# Table of band gaps for crystals of two elements

Listed below are 7 crystals of two elements together with their band gaps, as obtained from calculations with PBE0@PBE in GPAW. All calculations used structures that had previously been relaxed with PBEsol. Unlike the other columns, the mean atomic mass is derived from the formula alone and not from the calculations.

| crystal | structure | mean atomic mass (u) | band gap (eV) |
|---|---|---|---|
| SiO2 | Fddd | 20.0 | 8.31 |
| ZrO2 | Pca2_1 | 41.1 | 6.65 |
| ZrO2 | I4_1/amd | 41.1 | 6.61 |
| Si2Ge | Imma | 42.9 | 1.62 |
| SnO2 | Pa-3 | 50.2 | 3.11 |
| GaP | zinc blende | 50.3 | 2.90 |
| CsI | CsCl type | 129.9 | 5.70 |

In general, the mean atomic mass is lower where the band gap is larger. A counterexample is provided by CsI and Si2Ge. The former has the larger band gap, 5.70 eV as opposed to 1.62 eV, but the higher mean atomic mass, 129.9 u as opposed to 42.9 u. Separating out the 4 crystals that contain oxygen gives a mean band gap of 6.17 eV for this subset and 3.41 eV for the others.